## Calculated volume per atom, density of states near the Fermi level and formation energy for crystals that contain iron

What follows are calculated volume per atom, density of states near the Fermi level and formation energy for 10 crystals that contain iron. I did the calculations in SIESTA at the vdW-DF-C09 level. The mean atomic mass I list is simply worked out from the formula of each crystal.

| crystal | structure | mean atomic mass (u) | volume per atom (Å³) | DOS within 0.2 eV of the Fermi level (states/eV per atom) | formation energy (eV/atom) |
|---|---|---|---|---|---|
| FeNi2O3 | P-3m1 | 36.9 | 9.072 | 1.0 | -0.891 |
| Ti2FeSeS3 | Cm | 46.7 | 15.516 | 0.6 | -1.326 |
| BaFeCO2 | P4/mmm | 47.4 | 12.426 | 0.4 | -1.066 |
| ScFeGe | P-62m | 57.8 | 14.847 | 0.7 | -0.591 |
| Y3Sc3FeSb2 | Amm2 | 77.9 | 23.518 | 1.0 | -0.632 |
| Fe2Ni | antifluorite | 56.8 | 13.132 | 1.1 | 0.613 |
| Ti2FeTe3Se | Cm | 87.6 | 21.851 | 1.1 | -0.590 |
| CaFeCO2 | P4/mmm | 28.0 | 10.865 | 0.4 | -1.060 |
| Fe4N | Pm-3m | 47.5 | 10.298 | 1.3 | -0.195 |
| TiFeBi2O6 | R-3 | 61.8 | 12.124 | 0.4 | -1.895 |

Although ScFeGe and Ti2FeTe3Se are about level in formation energy, at -0.591 eV/atom and -0.590 eV/atom, they are well apart in density of states near the Fermi level, at 0.7 states/eV per atom and 1.1 states/eV per atom. I see a general trend: a higher formation energy usually comes with a higher density of states near the Fermi level.

One case that goes against this is CaFeCO2 and Ti2FeSeS3: CaFeCO2 has the higher formation energy of the two (-1.060 eV/atom against -1.326 eV/atom), yet its density of states near the Fermi level of 0.4 states/eV per atom is lower than the 0.6 states/eV per atom of Ti2FeSeS3. If I take only the 4 crystals that contain oxygen, the density of states near the Fermi level averages 0.6 states/eV per atom. The others average 1.0 states/eV per atom.